Calculated volume per atom, band gap and formation energy of crystals of space group Amm2

Here I report calculated volume per atom, band gap and formation energy for 9 crystals of space group Amm2. All values come from MS2 calculations carried out in VASP.

```
crystal     volume per atom (Å³)  band gap (eV)  formation energy (eV/atom)
Mg3CdSeS3                  24.01            2.4                       −1.28
KNbO3                      13.26            2.0                       −2.55
TiGeO3                     12.02            1.9                       −2.31
Al4AsP3                    21.01            1.7                       −0.71
Al2Ga2AsP3                 20.88            1.7                       −0.56
Sr2TiPbO6                  13.94            1.1                       −2.54
TaW2MoP4                   14.60            0.0                       −0.54
TaW2MoN4                   10.22            0.0                       −0.45
CdHg3SeS3                  26.69            0.0                       −0.24
```

As a rule, though not without exceptions, the crystals with a larger band gap are those whose formation energy is lower. An exception: Mg3CdSeS3 has a larger band gap than Sr2TiPbO6 (2.4 eV against 1.1 eV), yet its formation energy of −1.28 eV/atom is higher than the −2.54 eV/atom of Sr2TiPbO6.